Using UPET 0.3.1 with PET-MAD-S 1.6, we calculated the density, mean nearest-neighbour distance and formation energy of 18 crystals of space group P3m1 that contain selenium. The table summarises these values. We should keep in mind that the mean atomic mass comes from the formula alone, not from the calculations.

| crystal | density (g/cm³) | mean nearest-neighbour distance (Å) | formation energy (eV/atom) | mean atomic mass (u) |
|---|---|---|---|---|
| Zn6SeS5 | 4.349 | 2.34 | -0.9908 | 52.6 |
| Mg2Cd2TeSe3 | 4.526 | 2.63 | -1.0212 | 79.7 |
| MgCd3SeS3 | 4.366 | 2.54 | -1.0082 | 67.1 |
| Hg3Pb3Te4Se2 | 6.728 | 2.88 | -0.2956 | 157.6 |
| Zn4Hg2Te3Se3 | 6.389 | 2.55 | -0.5295 | 106.9 |
| Cd3Te2Se | 5.619 | 2.75 | -0.6268 | 111.9 |
| BeCdHgSe3 | 6.185 | 2.44 | -0.5509 | 93.2 |
| Hg6SeS5 | 7.470 | 2.58 | -0.2283 | 120.2 |
| MgPbTeSe | 4.963 | 2.73 | -0.7773 | 109.5 |
| Mg2Hg2TeSe3 | 5.685 | 2.64 | -0.7727 | 101.8 |
| ZnCd3Se4 | 5.467 | 2.58 | -0.7695 | 89.8 |
| Cd2TeSe | 5.589 | 2.71 | -0.6520 | 107.8 |
| Cd6SeS5 | 4.883 | 2.55 | -0.8142 | 76.1 |
| LiScSeS | 3.002 | 2.52 | -1.7491 | 40.7 |
| Cd4Se3S | 5.344 | 2.61 | -0.7753 | 89.8 |
| Mg3TeSe2 | 3.459 | 2.61 | -1.3236 | 59.7 |
| Zn6TeSeS4 | 4.681 | 2.36 | -0.8835 | 60.6 |
| Cd4TeSe3 | 5.563 | 2.68 | -0.7038 | 101.8 |

The highest density in the table belongs to Hg6SeS5 (7.470 g/cm³). The lowest density belongs to LiScSeS (3.002 g/cm³). Crystals with a higher density mostly have a higher formation energy as well, although this is a tendency rather than a strict rule. An exception appears with Mg2Cd2TeSe3 and Zn6SeS5. The formation energy of Mg2Cd2TeSe3 is lower (-1.0212 eV/atom, against -0.9908 eV/atom for Zn6SeS5), even though Mg2Cd2TeSe3 has the higher density (4.526 g/cm³, against 4.349 g/cm³). Mg2Hg2TeSe3 and Cd2TeSe form a further exception. The density of Mg2Hg2TeSe3 is higher (5.685 g/cm³ against 5.589 g/cm³ for Cd2TeSe), while the formation energy of Mg2Hg2TeSe3 is lower, with -0.7727 eV/atom against -0.6520 eV/atom.